Crystals that contain carbon compared by density of states near the Fermi level, degree of spin polarisation near the Fermi level and maximum atomic spin moment

Collected here are 6 crystals that contain carbon together with their density of states near the Fermi level, degree of spin polarisation near the Fermi level and maximum atomic spin moment, as calculated in FLEUR with LDA. The crystal structures had been relaxed beforehand with a different method, PBE.

| crystal | structure | DOS within 0.2 eV of the Fermi level (states/eV per atom) | degree of spin polarisation (%) | max. spin moment of an atom (μB) |
|---|---|---|---|---|
| Hf3VCN3 | Amm2 | 0.43 | 3 | 0.185 |
| Co3SnC | Pm-3m | 1.03 | 10 | 0.292 |
| Mn6AlGaC2 | Fm-3m | 0.80 | 29 | 1.189 |
| SrFeCO2 | P4/mmm | 0.41 | 9 | 1.815 |
| FeBC | P-6m2 | 0.41 | 66 | 2.553 |
| Fe4C | Pm-3m | 1.11 | 63 | 2.890 |

In this table, the density of states near the Fermi level and the degree of spin polarisation near the Fermi level show no clear relation to each other.

The calculations treat all candidates alike, but they do not show whether each can be made, and some of these crystals are purely hypothetical.